**Point defects in crystals that contain silicon, maximum shift of a host atom and outward shift of the neighbours from calculation**

The table lists the calculated maximum shift of a host atom and outward shift of the neighbours of 14 point defects in crystals that contain silicon, obtained with PBEsol in VASP.

```
crystal      crystal structure                                                       defect  max. shift of a host atom (Å)  mean outward shift of neighbours (Å)
SiSn                       R3m                   Si vacancy (site 2 of 5), cell of 29 atoms                            1.7                                 -0.38
LaRhSi3                   I4mm                                 La vacancy, cell of 24 atoms                            0.1                                 -0.04
BaTlSiH                   P3m1                                  H vacancy, cell of 35 atoms                            0.1                                 -0.14
Mg2TiSiO6                   R3                          Mg-on-Ti antisite, cell of 40 atoms                            0.1                                  0.08
ScInSi2O7                   C2                    O vacancy (site 3 of 4), cell of 32 atoms                            0.3                                 -0.34
Si3SnO8                     C2                    O vacancy (site 2 of 4), cell of 23 atoms                            0.7                                 -0.32
Si3Sn                    P-4m2  Sn-on-Si antisite (next to 2 Si and 2 Sn), cell of 32 atoms                            0.2                                  0.17
Si3Ge2Sn3C4                 Cm            Ge-on-Sn antisite (next to 4 C), cell of 36 atoms                            0.3                                  0.06
Si3Ge3N8                    Cc            Ge-on-Si antisite (site 1 of 3), cell of 28 atoms                            0.1                                  0.08
Si2Pb                     P3m1                   Si vacancy (site 1 of 8), cell of 35 atoms                            1.0                                 -0.32
LaSi                      Pnma                                 Si vacancy, cell of 31 atoms                            0.1                                  0.08
Si13Ge                     R3m                  Si vacancy (site 6 of 13), cell of 41 atoms                            1.2                                 -0.50
Si2Sn3                      Cm                   Sn vacancy (site 1 of 6), cell of 29 atoms                            2.6                                 -0.67
Ru4SiPb3                    R3                          Pb-on-Si antisite, cell of 32 atoms                            0.4                                  0.35
```

In most cases the outward shift of the neighbours is smaller where the maximum shift of a host atom is larger. Although the maximum shift of a host atom of the Pb-on-Si antisite in Ru4SiPb3 is larger than that of the La vacancy in LaRhSi3 (0.4 Å against 0.1 Å), its outward shift of the neighbours is larger (0.35 Å against -0.04 Å). The Sn vacancy in Si2Sn3 has the smallest outward shift of the neighbours (-0.67 Å), and the Pb-on-Si antisite in Ru4SiPb3 the largest (0.35 Å).